## Crystals of space group P6/mmm and their formation energy and volume per atom

The table below lists the formation energy and volume per atom of 14 crystals of space group P6/mmm, calculated with PBE in VASP 6.6.1. The mean atomic mass is not a result of the calculations but follows directly from the formula.

```
crystal      mean atomic mass (u)  formation energy (eV/atom)  volume per atom (Å³)
In2Bi                         146                       0.062                  29.9
Cs2Cd3As2Se                   104                       0.032                  61.9
TaIn6Fe6                       93                       0.193                  16.9
FeNiSn2                        88                      -0.114                  17.8
LaCo3PtC                       87                      -0.293                  13.5
TmMn6Ga2Sn4                    86                      -0.154                  16.8
LaYAl4Rh6                      79                      -0.890                  17.4
ZrFe6Ge6                       66                      -0.274                  13.8
LaZn3Si2                       65                      -0.177                  18.5
Tm3Fe11B4                      65                      -0.304                  12.1
NdV6Co6                        62                      -0.088                  13.0
LuV6Si6                        50                      -0.510                  14.5
Ca2Ni7B3                       44                      -0.331                  11.8
HfBe5                          37                      -0.228                  10.2
```

Of all entries, Cs2Cd3As2Se has the largest volume per atom (61.9 Å³) and HfBe5 the smallest (10.2 Å³). Crystals with a larger volume per atom mostly have a higher mean atomic mass as well. This does not hold for LaZn3Si2 and LaCo3PtC. The volume per atom of LaZn3Si2 is larger (18.5 Å³ against 13.5 Å³), while its mean atomic mass is lower (65 u against 87 u). Likewise, the pair of LuV6Si6 and Tm3Fe11B4 does not follow the pattern, since LuV6Si6 has the larger volume per atom (14.5 Å³ against 12.1 Å³) while its mean atomic mass (50 u) is lower than that of Tm3Fe11B4 (65 u).